The density and band gap given here for 7 crystals that contain oxygen are computed values. They come from WC calculations carried out with SIESTA.

<table>
<tr><th>crystal</th><th>structure</th><th>density (g/cm³)</th><th>band gap (eV)</th></tr>
<tr><td>ZnSO4</td><td>F-43m</td><td>2.22</td><td>4.49</td></tr>
<tr><td>MoSnO4F2</td><td>Pmmm</td><td>4.25</td><td>0.00</td></tr>
<tr><td>BaCaZr2O6</td><td>Fm-3m</td><td>5.29</td><td>3.13</td></tr>
<tr><td>Ba2TiVO6</td><td>P4/mmm</td><td>6.32</td><td>0.00</td></tr>
<tr><td>Zr3HfO8</td><td>P1</td><td>7.16</td><td>3.78</td></tr>
<tr><td>Zr3HfO8</td><td>I-42m</td><td>7.24</td><td>4.02</td></tr>
<tr><td>NiWO4</td><td>P2/c</td><td>8.10</td><td>0.38</td></tr>
</table>

The density of NiWO4 is the highest in this set, at 8.10 g/cm³. At the other end, ZnSO4 has a density of 2.22 g/cm³. No clear trend links the band gap to the density here.